# Computed density of states near the Fermi level, mean nearest-neighbour distance and formation energy for crystals that contain indium

I've put the density of states near the Fermi level, mean nearest-neighbour distance and formation energy of 7 crystals that contain indium into the table below. The figures come from r2SCAN+rVV10 calculations run in the unnamed code. The mean atomic masses come straight from the chemical formulae rather than from the calculations.

```
crystal     structure  DOS within 0.2 eV of the Fermi level (states/eV per atom)  mean atomic mass (u)  mean nearest-neighbour distance (Å)  formation energy (eV/atom)
Nb8In          I4/mmm                                                       0.98                    95                                2.833                      -0.018
InAg4Sn2Sb     I4/mmm                                                       0.45                   113                                2.826                       0.212
InAu4Sn2Sb     I4/mmm                                                       0.40                   158                                2.803                      -0.097
InPd             R-3m                                                       0.38                   111                                2.780                      -0.438
InCu4Sn2Sb     I4/mmm                                                       0.43                    91                                2.668                       0.239
InB2Sb3          Fmm2                                                       0.15                    84                                2.238                       0.702
In2CdSnO6       P-6m2                                                       0.09                    56                                2.065                      -1.548
```

If you compare two crystals, the one with the higher density of states near the Fermi level usually has the larger mean nearest-neighbour distance as well. The trend breaks down for InCu4Sn2Sb and InAu4Sn2Sb. Although InCu4Sn2Sb has the higher density of states near the Fermi level of the two (0.43 states/eV per atom and 0.40 states/eV per atom), its mean nearest-neighbour distance is smaller than that of InAu4Sn2Sb (2.668 Å and 2.803 Å).